Below are the Young's modulus, maximum atomic spin moment and bulk modulus of 12 crystals that contain iron, each obtained from a PBE calculation in the unnamed plane-wave code.

```
crystal,structure,Young's modulus (GPa),max. spin moment of an atom (μB),bulk modulus (GPa)
MnAl2FeF10,C2/m,108.04,4.1,96.19
FeAgC2O6,R-3,71.17,3.8,69.51
Mn7FeNi8,Fmmm,125.29,3.5,150.75
FePd3,Cu3Au type,178.09,3.4,169.06
FeF2,rutile,85.51,3.3,95.76
Fe4C,Pm-3m,131.34,3.1,221.69
Fe4N,Pm-3m,139.71,3.0,185.78
InFe2Co4Sb,R-3m,151.55,2.9,155.90
FeCo2Ni,P4/mmm,241.00,2.7,197.69
Al3FeCo4,Im-3m,220.16,2.7,185.96
InFe2Co,P4/mmm,149.58,2.6,145.70
GaFe3C,Pm-3m,250.18,1.1,219.63
```

Where the bulk modulus is higher, the Young's modulus is usually higher too. Fe4C runs against this: its bulk modulus is higher than that of FePd3 (221.69 GPa against 169.06 GPa), yet its Young's modulus is lower (131.34 GPa against 178.09 GPa).